### Surface energy and density of states near the Fermi level calculated for films with (010) faces

Listed below are the surface energy and density of states near the Fermi level of 10 films with (010) faces. The values were calculated with VASP at the PBEsol level.

```json
[
  {"crystal": "PdPtGe2(010)", "crystal structure": "P2_1/m", "film": "7.3 Å", "surface energy (J/m²)": 1.39, "DOS within 0.2 eV of the Fermi level (states/eV per atom)": 0.4},
  {"crystal": "Hf2SiSn(010)", "crystal structure": "P2_1/m", "film": "5.9 Å", "surface energy (J/m²)": 1.61, "DOS within 0.2 eV of the Fermi level (states/eV per atom)": 0.5},
  {"crystal": "Al2Cu(010)", "crystal structure": "Cmcm", "film": "5.8 Å", "surface energy (J/m²)": 1.29, "DOS within 0.2 eV of the Fermi level (states/eV per atom)": 0.5},
  {"crystal": "Pd2SiGe(010)", "crystal structure": "P2_1/m", "film": "3.5 Å", "surface energy (J/m²)": 1.28, "DOS within 0.2 eV of the Fermi level (states/eV per atom)": 0.5},
  {"crystal": "TiCoMo(010)", "crystal structure": "Ima2", "film": "8.8 Å", "surface energy (J/m²)": 2.88, "DOS within 0.2 eV of the Fermi level (states/eV per atom)": 1.2},
  {"crystal": "CoWP(010)", "crystal structure": "Pnma", "film": "7.4 Å", "surface energy (J/m²)": 2.87, "DOS within 0.2 eV of the Fermi level (states/eV per atom)": 0.9},
  {"crystal": "W3Mo(010)", "crystal structure": "Cmmm", "film": "4.5 Å", "surface energy (J/m²)": 3.32, "DOS within 0.2 eV of the Fermi level (states/eV per atom)": 1.0},
  {"crystal": "MnCoSi(010)", "crystal structure": "Pnma", "film": "3.6 Å", "surface energy (J/m²)": 2.50, "DOS within 0.2 eV of the Fermi level (states/eV per atom)": 0.8},
  {"crystal": "NiSi(010)", "crystal structure": "Pmmn", "film": "9.8 Å", "surface energy (J/m²)": 1.93, "DOS within 0.2 eV of the Fermi level (states/eV per atom)": 0.4},
  {"crystal": "CoNiSi2(010)", "crystal structure": "Pmc2_1", "film": "5.7 Å", "surface energy (J/m²)": 3.32, "DOS within 0.2 eV of the Fermi level (states/eV per atom)": 0.7}
]
```

A mean density of states near the Fermi level of 0.9 states/eV per atom is found for the 4 crystals that contain cobalt, and of 0.6 states/eV per atom for the others. A broad positive correlation between surface energy and density of states near the Fermi level is observed, with a higher surface energy mostly going together with a higher density of states near the Fermi level. An exception is provided by NiSi(010) and Al2Cu(010): NiSi(010) has the higher surface energy (1.93 J/m² against 1.29 J/m²), yet its density of states near the Fermi level is lower (0.4 states/eV per atom against 0.5 states/eV per atom).